Bulk modulus, longitudinal speed of sound and volume per atom of crystals that contain oxygen

We use CP2K 2026.2 with PBEsol to calculate the bulk modulus, longitudinal speed of sound and volume per atom of 14 crystals that contain oxygen. The table shows the results.

```
crystal,bulk modulus (GPa),longitudinal speed of sound (km/s),volume per atom (Å³)
Si2GeSnO8 (Immm),226.8,8.55,9.53
SrSiO3 (cubic perovskite),211.4,8.77,9.95
Sc2Ti2O7 (Fd-3m),207.6,9.01,10.60
CuScO2 (R-3m),147.1,6.74,12.64
Cu2O (Pn-3m),124.9,4.64,12.90
SrHfO3 (cubic perovskite),171.7,6.43,13.65
CaSnO3 (R-3),120.6,6.28,13.79
SrSnO3 (cubic perovskite),135.3,6.47,13.93
WO3 (P6/mmm),186.8,7.32,14.82
LuTaPb2O6 (R3),108.6,4.12,15.15
SnSO (P2_13),93.5,4.54,16.47
ZrHfSe2O2 (Pmm2),99.8,5.14,19.60
W2S3O3 (C2/m),48.7,4.21,20.38
BaSr2CaSb2O (I4mm),36.5,3.81,31.13
```

As a rule, the table shows a higher longitudinal speed of sound for crystals whose bulk modulus is higher. The trend breaks for Si2GeSnO8 and Sc2Ti2O7. Although the bulk modulus of Si2GeSnO8 is higher (226.8 GPa, compared with 207.6 GPa for Sc2Ti2O7), the longitudinal speed of sound of Si2GeSnO8 is lower (8.55 km/s, compared with 9.01 km/s). The longitudinal speed of sound ranges from 3.81 km/s for BaSr2CaSb2O up to 9.01 km/s for Sc2Ti2O7.